**Crystals that contain zirconium and their static permittivity, maximum zone-centre phonon frequency without LO shift, minimum direct gap and minimum optical phonon frequency**

Here we collect the static permittivity, maximum zone-centre phonon frequency without LO shift, minimum direct gap and minimum optical phonon frequency of 6 crystals that contain zirconium. The values come from calculations with PBEsol, run in VASP.

| crystal | static relative permittivity | max. phonon at Γ, no LO shift (cm⁻¹) | minimum direct gap (eV) | min. optical phonon at Γ (cm⁻¹) |
|---|---|---|---|---|
| ZrSO (P-4m2) | 18 | 485 | 1.5 | 40.8 |
| ZrSnS4 (I-4) | 10 | 368 | 1.5 | 59.1 |
| ZrSnO3 (R3m) | 26 | 584 | 2.7 | 136.2 |
| ZrHfTi2O8 (P422) | 35 | 746 | 3.0 | 117.3 |
| ZrHfSn2O8 (P-4m2) | 11 | 706 | 3.3 | 38.6 |
| ZrHfO4 (Pban) | 59 | 711 | 4.3 | 94.3 |

There is a trend between the maximum zone-centre phonon frequency without LO shift and the minimum direct gap. Crystals with a higher maximum zone-centre phonon frequency without LO shift mostly show a larger minimum direct gap. ZrHfTi2O8 and ZrHfSn2O8 go against this trend. ZrHfTi2O8 has the higher maximum zone-centre phonon frequency without LO shift of the two, 746 cm⁻¹ against 706 cm⁻¹. Yet its minimum direct gap is smaller: 3.0 eV against 3.3 eV. Crystals that contain hafnium number 3. On average their minimum direct gap is 3.5 eV, against 1.9 eV for the others.